This table holds calculated values, not measured ones: the band gaps of 10 crystals of space group Imm2, obtained with revPBE in SIESTA. The geometries were fixed in advance by a relaxation with PBE, and these calculations used them as they were. Unlike the other columns, the mean atomic mass follows from the formula alone.

| crystal | band gap (eV) | mean atomic mass (u) |
|---|---|---|
| Mn2HgS3 | 0.3 | 68 |
| TiSi4C5 | 1.3 | 22 |
| Si4Ge3SnC2 | 0.0 | 47 |
| NbVO4 | 0.0 | 35 |
| Zn2CdSeS2 | 1.5 | 64 |
| Si4Ge2SnC3 | 0.0 | 41 |
| Ga3AsP2 | 1.3 | 58 |
| NaLaZr2O6 | 3.7 | 44 |
| HfSi4C5 | 0.8 | 35 |
| Si4Ge5Sn | 0.5 | 59 |

The 3 crystals that contain germanium have a mean band gap of 0.2 eV, the others one of 1.3 eV. As far as this table goes, the mean atomic mass does not follow the band gap in any recognisable way. With revPBE, the calculated band gaps usually come out smaller than the measured values.